Calculations with LAK in VASP were carried out for 8 crystals of space group P-42_1m. The table gives the resulting minimum direct gaps. The geometries were taken from an earlier relaxation carried out with r2SCAN. Mean atomic masses are included for reference. They follow from the formula and are not outputs of the calculations.

```
crystal     mean atomic mass (u)  minimum direct gap (eV)
Sr2MgGe2O7                 38.07                    4.488
Ba2ZnGe2O7                 49.77                    3.939
Sr2MgSi2O7                 30.64                    5.556
Ba2CdGe2O7                 53.69                    3.616
Sr2MgPb2O7                 60.49                    1.861
SnSiO4                     35.13                    3.200
Sr2MgSn2O7                 45.75                    2.992
YAgTe2                    112.99                    1.182
```

No crystal in the table exceeds the minimum direct gap of Sr2MgSi2O7, which is 5.556 eV, and none falls below that of YAgTe2, which is 1.182 eV. Across the table, the minimum direct gap tends to decrease as the mean atomic mass increases, though not in every case. One departure from the trend concerns Ba2ZnGe2O7 and SnSiO4. With a mean atomic mass of 49.77 u, Ba2ZnGe2O7 lies above SnSiO4 at 35.13 u, but its minimum direct gap, 3.939 eV, is larger than that of SnSiO4, 3.200 eV. The tendency likewise fails for Ba2CdGe2O7 relative to Sr2MgSn2O7. With values of 53.69 u and 45.75 u, the mean atomic mass of Ba2CdGe2O7 is higher, whereas its minimum direct gap (3.616 eV) is larger than that of Sr2MgSn2O7 (2.992 eV). The minimum direct gap decreases monotonically in the series Sr2MgSi2O7 5.556 eV, Sr2MgGe2O7 4.488 eV, Sr2MgSn2O7 2.992 eV, Sr2MgPb2O7 1.861 eV, where only one element varies, down a group of the periodic table.